Computed minimum direct gaps for crystals that contain yttrium

The minimum direct gaps shown here for 9 crystals that contain yttrium come from B3LYP calculations run in the unnamed plane-wave code. The structures used here come from an earlier relaxation with PBEsol. Unlike the other columns, the mean atomic mass is simply worked out from each formula.

```
crystal,structure,minimum direct gap (eV),mean atomic mass (u)
YScInN3,P3m1,3.62,48.5
YGaN2,R-3m,3.54,46.7
Y2Al2InN5,R3m,2.81,41.7
YScGaN3,P3m1,3.38,40.9
YSc3InN5,I4mm,1.66,40.9
YSc3GaN5,I4mm,1.65,36.4
YScAlN3,P3m1,3.04,33.8
YSc2AlN4,Cm,2.92,32.7
YSc3AlN5,I4mm,1.61,32.1
```

On the whole, a larger minimum direct gap goes along with a higher mean atomic mass in this table. Compare YScAlN3 with YSc3InN5. Although the minimum direct gap of YScAlN3 is larger (3.04 eV against 1.66 eV), its mean atomic mass is lower, at 33.8 u against 40.9 u.

The same happens with YSc2AlN4 and YSc3GaN5: YSc2AlN4 has the larger minimum direct gap, 2.92 eV versus 1.65 eV, while its mean atomic mass is lower, 32.7 u versus 36.4 u. The largest minimum direct gap in the table belongs to YScInN3, at 3.62 eV, and the smallest minimum direct gap belongs to YSc3AlN5, at 1.61 eV. The series YSc3AlN5 1.61 eV, YSc3GaN5 1.65 eV, YSc3InN5 1.66 eV swaps one element for the next one down its group, and each time the minimum direct gap goes up.